### Calculated shear modulus and bulk modulus of crystals of four elements

This section collects shear modulus and bulk modulus for 10 crystals of four elements. The values are results of LDA calculations carried out with Quantum ESPRESSO. Unlike the other columns, the mean atomic mass is taken from the formula and not from the calculations.

| crystal | structure | shear modulus (GPa) | bulk modulus (GPa) | mean atomic mass (u) |
|---|---|---|---|---|
| K2Mg2SbP | Imma | 17.78 | 29.75 | 46.6 |
| Zn3Hg2Te4Se | Imm2 | 19.66 | 54.44 | 118.7 |
| KLi2BN2 | I4/mmm | 32.37 | 66.41 | 15.3 |
| AlBAsN | P-6m2 | 45.67 | 80.93 | 31.7 |
| SrLaCu4Si4 | Cmmm | 69.24 | 114.95 | 59.3 |
| BaGaO2F | P4/mmm | 88.68 | 152.13 | 51.6 |
| Al2GaInN4 | P3m1 | 94.57 | 185.31 | 36.8 |
| Mg2TiSiO6 | R3 | 107.75 | 198.39 | 22.1 |
| YSc2InN4 | Pmm2 | 130.59 | 202.62 | 43.7 |
| HfMnIrGe | F-43m | 79.58 | 238.15 | 124.6 |

When the crystals are compared pairwise, the one with the higher bulk modulus mostly has the higher shear modulus too. Not every pair follows the rule. For HfMnIrGe the bulk modulus is 238.15 GPa and for Al2GaInN4 it is 185.31 GPa, yet the shear modulus of HfMnIrGe (79.58 GPa) is lower than that of Al2GaInN4 (94.57 GPa). The bulk modulus ranges from 29.75 GPa for K2Mg2SbP to 238.15 GPa for HfMnIrGe.